## Ionisation energy and electron affinity of films with (001) faces that contain nitrogen

For 9 films with (001) faces that contain nitrogen I computed ionisation energy and electron affinity at the PBE level in the unnamed code. The table gives the values.

\begin{tabular}{lrrrr}
\hline
crystal & crystal structure & film & ionisation energy (eV) & electron affinity (eV) \\
\hline
Sc3Al2N5(001) & – & 11 Å, Al at the surface & 5.350 & 5.02 \\
ScAlN2(001) & – & 9 Å, Al at the surface & 5.368 & 4.82 \\
SiGeN2O(001) & P2\_1 & 9.7 Å & 6.441 & 3.92 \\
Sc3In2N5(001) & – & 11 Å, In at the surface & 3.956 & 3.68 \\
ScInN2(001) & – & 9 Å, In at the surface & 3.958 & 3.58 \\
ScN(001) & rock salt & 6.8 Å & 3.505 & 3.32 \\
YSc2N3(001) & Cmcm & 4.7 Å & 3.120 & 2.39 \\
Y2Sc3N5(001) & – & 11 Å, Y at the surface & 2.265 & 2.22 \\
YScN2(001) & – & 9 Å, Y at the surface & 2.217 & 2.15 \\
\hline
\end{tabular}

On the whole, a higher ionisation energy goes with a larger electron affinity in this table. SiGeN2O(001) and Sc3Al2N5(001) are an exception. SiGeN2O(001) has the higher ionisation energy (6.441 eV against 5.350 eV). Yet its electron affinity is smaller, at 3.92 eV against 5.02 eV.